# Young's modulus, bulk modulus and maximum zone-centre phonon frequency without LO shift of crystals that contain magnesium

For 11 crystals that contain magnesium, the Young's modulus, bulk modulus and maximum zone-centre phonon frequency without LO shift given below were obtained from MACE-MPA-0 calculations carried out in MACE.

| crystal | structure | Young's modulus (GPa) | bulk modulus (GPa) | max. phonon at Γ, no LO shift (cm⁻¹) |
|---|---|---|---|---|
| Mg4As2S | P4/mmm | 62.25 | 51.6 | 284.42 |
| Mg2Co3Ni3C2 | Pmmm | 180.83 | 153.5 | 528.84 |
| MgTi4CoO8 | F-43m | 130.16 | 180.8 | 582.98 |
| Ba2Li2Mg2O5 | P-3m1 | 86.25 | 86.0 | 539.25 |
| MgZnHg2Se4 | Pmm2 | 41.79 | 43.7 | 279.52 |
| MgNiO2 | Fd-3m | 259.66 | 167.2 | 515.70 |
| MgRu2 | cubic Laves | 126.01 | 166.3 | 242.49 |
| MgZn4O8 | F-43m | 25.66 | 67.0 | 512.99 |
| Mg4PbBi2P2 | P4/mmm | 35.82 | 41.7 | 359.21 |
| Lu4MgZnPd2 | R-3m | 71.28 | 77.1 | 210.71 |
| MgGe2SnO7 | C2 | 131.37 | 133.0 | 911.08 |

A higher Young's modulus is, for most entries, accompanied by a higher bulk modulus. Mg2Co3Ni3C2 and MgTi4CoO8 run counter to this tendency. With 180.83 GPa, Mg2Co3Ni3C2 has a higher Young's modulus than MgTi4CoO8 with 130.16 GPa, but a lower bulk modulus: 153.5 GPa compared with 180.8 GPa. MgNiO2 and MgZn4O8 mark the two ends of the Young's modulus range, at 259.66 GPa and 25.66 GPa respectively. The mean Young's modulus is 46.24 GPa for the 3 crystals that contain zinc and 126.54 GPa for all other crystals in the table.